The table below lists change in volume per atom and distance to the site's neighbours for 16 point defects in crystals that contain lithium, all calculated with r2SCAN in the unnamed code.

```
crystal       crystal structure                                            defect  change in volume (%)  mean distance to neighbours (Å)
Li3Bi                     Fm-3m                        Ca-doped, cell of 32 atoms                 5.319                             3.16
KLiTaNbO6                    R3                        Sr-doped, cell of 40 atoms                -0.737                             2.76
LiLa2FeO6                   R-3                        Ba-doped, cell of 40 atoms                 1.011                             2.75
LiH                   rock salt                        Co-doped, cell of 54 atoms                -1.520                             1.82
Li3NbS4                   P-43m                                          8.33% Ga                 3.458                             2.62
Li2MnO3                    C2/m                         F-doped, cell of 36 atoms                 1.606                             2.11
LiHg3                  P6_3/mmc  25% Mg, +1.2% biaxial strain in the (0001) plane                 0.076                             3.12
LiInO                    P4/mmm                         N-doped, cell of 24 atoms                 0.963                             2.18
LiAlSi                   P4/nmm                                          12.5% Cd                 1.370                             2.88
Li5NCl2                    R-3m                         C-doped, cell of 32 atoms                 2.271                             2.14
LiH3C3N3ClO3                R3m                         S-doped, cell of 56 atoms                 0.789                             2.09
Li2NbBiO6                   R-3                                          14.3% Sn                -0.307                             2.06
LiScS2                     R-3m                         P-doped, cell of 52 atoms                 0.265                             2.67
NaLiNb2O6                    R3                         F-doped, cell of 40 atoms                 0.474                             2.24
Li2MnN2                   P-3m1                                           12.5% C                 1.526                             2.02
NaLiSn4As4                 P2/m                        Ga-doped, cell of 30 atoms                -0.203                             2.42
```

Ca-doped Li3Bi shows the largest distance to the site's neighbours in the table (3.16 Å), while Co-doped LiH shows the smallest (1.82 Å). In this set, the distance to the site's neighbours does not follow the change in volume per atom in any recognizable way. Among the 3 crystals that contain nitrogen, the distance to the site's neighbours averages 2.08 Å. The remaining crystals average 2.52 Å.